For 11 crystals that contain sulfur we calculated the volume per atom, band gap and formation energy with r2SCAN+rVV10, using VASP, and the results are collected in the table below.

```
crystal            volume per atom (Å³)  band gap (eV)  formation energy (eV/atom)
TaMoS4 (Pmmn)                      18.8          0.000                       -1.15
GeBi2S4 (I-4m2)                    24.3          0.000                       -0.32
CdHgS2 (R3m)                       23.6          0.000                       -0.37
NbSnSe3S (P3m1)                    23.1          0.000                       -0.58
NbReSe2S2 (P3m1)                   20.0          0.000                       -0.72
Sn4TeS7 (R3m)                      23.7          0.297                       -0.20
Bi3SbTe3SeS2 (Cm)                  30.6          0.432                       -0.31
W3Te4S2 (P1)                       23.8          0.978                       -0.36
Ga3InS4 (P3m1)                     22.7          1.710                       -0.77
Zn3CdSeS3 (R3m)                    21.5          1.996                       -0.90
Ga2HgS4 (I-4)                      22.4          2.066                       -0.72
```

The formation energy and the volume per atom broadly rise together: a higher formation energy usually comes with a larger volume per atom. Sn4TeS7 and GeBi2S4 run against this tendency. Although the formation energy of Sn4TeS7 is higher, -0.20 eV/atom as against -0.32 eV/atom, its volume per atom (23.7 Å³) is smaller than that of GeBi2S4 (24.3 Å³).